Here I report calculated band gap, density and volume per atom for 15 crystals of space group Pm that contain nitrogen. All values come from PBE calculations carried out in the unnamed plane-wave code.

```
crystal,band gap (eV),density (g/cm³),volume per atom (Å³)
Ga3AlN4,2.212,5.285,11.48
Si5PbN8,1.535,4.680,11.65
Sc2GaBN4,1.793,3.982,11.80
Al3InN4,2.010,4.402,11.87
Si2Ge3SnN8,1.960,4.716,12.70
ScAl2InN4,2.121,4.399,12.73
Ga3InN4,0.835,6.179,12.77
AlGaIn2N4,0.809,5.909,13.43
ScGa2InN4,1.452,5.490,13.43
AlIn3N4,0.304,6.098,14.55
Hf5GeN8,1.262,8.190,15.60
Hf4GeSnN8,1.206,7.730,15.61
Hf3GeSn2N8,1.071,7.156,15.87
Ga2In2As3N,0.000,5.529,22.82
AlIn5Sb4AsN,0.000,5.402,30.15
```

Crystals with a higher density tend to have a larger volume per atom as well. An exception: Ga3InN4 has a higher density than AlIn5Sb4AsN (6.179 g/cm³ against 5.402 g/cm³), yet its volume per atom of 12.77 Å³ is smaller than the 30.15 Å³ of AlIn5Sb4AsN. The density follows from the mean atomic mass and the volume per atom: dividing the former, in u, by the latter, in Å³, and multiplying by 1.6605 yields g/cm³. Hf5GeN8 shows the highest density in the table, 8.190 g/cm³, while Sc2GaBN4 shows the lowest, 3.982 g/cm³.